Calculated defect formation energy, maximum shift of a host atom and outward shift of the neighbours of tin vacancies

This table contains 10 tin vacancies together with their defect formation energy, maximum shift of a host atom and outward shift of the neighbours. None of the values were taken from elsewhere, since I calculated all of them with PET-OMAD-S in UPET 0.3.1.

| crystal | crystal structure | defect | defect formation energy (eV) | max. shift of a host atom (Å) | mean outward shift of neighbours (Å) |
|---|---|---|---|---|---|
| WSnO4 | I4_1md | Sn vacancy, cell of 23 atoms | 0.2 | 0.2 | 0.099 |
| AuSn | NiAs type | Sn vacancy, cell of 31 atoms | 1.0 | 0.1 | 0.059 |
| Sn4As3 | R-3m | Sn vacancy (3-fold site), cell of 27 atoms | 1.1 | 0.3 | 0.021 |
| SiGe4Sn | C2 | Sn vacancy, cell of 23 atoms | 1.9 | 0.6 | -0.190 |
| Si3GeSn2 | Cm | Sn vacancy (site 3 of 4), cell of 23 atoms | 2.0 | 0.8 | -0.410 |
| TaSiSnC | Pmm2 | Sn vacancy, cell of 31 atoms | 0.3 | 1.5 | -0.506 |
| Si5Sn3 | P3m1 | Sn vacancy (next to 1 Si and 3 Sn), cell of 31 atoms | 0.1 | 0.6 | -0.508 |
| Ge3Sn | Cm | Sn vacancy (next to 1 Ge and 3 Sn), cell of 23 atoms | 0.8 | 0.6 | -0.521 |
| Ge2Sn | P3m1 | Sn vacancy (site 1 of 2), cell of 23 atoms | 2.3 | 0.6 | -0.538 |
| ZrSnSe2S2 | P-4 | Sn vacancy (next to 4 Se), cell of 23 atoms | 2.2 | 1.2 | -0.859 |

At the top of the range for maximum shift of a host atom is the Sn vacancy in TaSiSnC with 1.5 Å, and at the bottom is the Sn vacancy in AuSn with 0.1 Å. The outward shift of the neighbours and the maximum shift of a host atom mostly move in opposite directions: when the outward shift of the neighbours is larger, the maximum shift of a host atom is usually smaller. An example that breaks the pattern is the Sn vacancy in TaSiSnC compared with the Sn vacancy in Ge2Sn. Its outward shift of the neighbours (-0.506 Å) is larger than that of the Sn vacancy in Ge2Sn (-0.538 Å), and still its maximum shift of a host atom (1.5 Å) is larger than the 0.6 Å of the Sn vacancy in Ge2Sn. The comparison of the Sn vacancy in Si3GeSn2 with the Sn vacancy in Ge3Sn breaks the tendency too: the Sn vacancy in Si3GeSn2 has a larger outward shift of the neighbours, -0.410 Å rather than -0.521 Å, but a maximum shift of a host atom that is larger, 0.8 Å rather than 0.6 Å. The mean maximum shift of a host atom is 0.9 Å among the 4 crystals that contain silicon and 0.5 Å among those that do not. The outward shift of the neighbours is almost equal for the Sn vacancy in TaSiSnC (-0.506 Å) and the Sn vacancy in Si5Sn3 (-0.508 Å). Their maximum shift of a host atom, however, differs clearly: 1.5 Å for the Sn vacancy in TaSiSnC and 0.6 Å for the Sn vacancy in Si5Sn3.